With LDA in CP2K, the ionisation energy and mean nearest-neighbour distance were calculated for 13 films that contain arsenic. The table collects the results.

| crystal | crystal structure | film | ionisation energy (eV) | mean nearest-neighbour distance (Å) |
|---|---|---|---|---|
| In2AsP(11-20) | P3m1 | 4.2 Å | 5.56 | 2.50 |
| AlGaSbAs(11-20) | P3m1 | 4.1 Å | 5.48 | 2.43 |
| Si15As2N18(0001) | – | 7 Å, As at the surface | 5.47 | 1.78 |
| BAs(110) | zinc blende | 6.8 Å | 5.39 | 2.00 |
| CdGeAs2(110) | I-42d | 4.2 Å | 5.39 | 2.40 |
| AlInAs2(11-20) | P3m1 | 6.2 Å | 5.39 | 2.47 |
| InAs(110) | zinc blende | 4.3 Å | 5.16 | 2.57 |
| Al5SbAs2P2(010) | Imm2 | 4.0 Å | 5.08 | 2.35 |
| Al2InSbAs2(100) | Imm2 | 8.4 Å | 5.05 | 2.49 |
| Ga3As2P(010) | Imm2 | 17.8 Å | 5.00 | 2.37 |
| ZnGeAs2(110) | – | 8 Å, As at the surface | 4.94 | 2.38 |
| In2SbAs(110) | I-42d | 13.4 Å | 4.78 | 2.66 |
| Ga2BSb2As(100) | Imm2 | 7.9 Å | 4.57 | 2.25 |

In this table, ionisation energy and mean nearest-neighbour distance show no clear relation. A mean ionisation energy of 4.99 eV is found for the 5 crystals that contain antimony, and one of 5.29 eV for all others. For AlGaSbAs(11-20) the ionisation energy is 5.48 eV, for Si15As2N18(0001) it is 5.47 eV, almost the same. The mean nearest-neighbour distance differs clearly, with 2.43 Å for AlGaSbAs(11-20) and 1.78 Å for Si15As2N18(0001).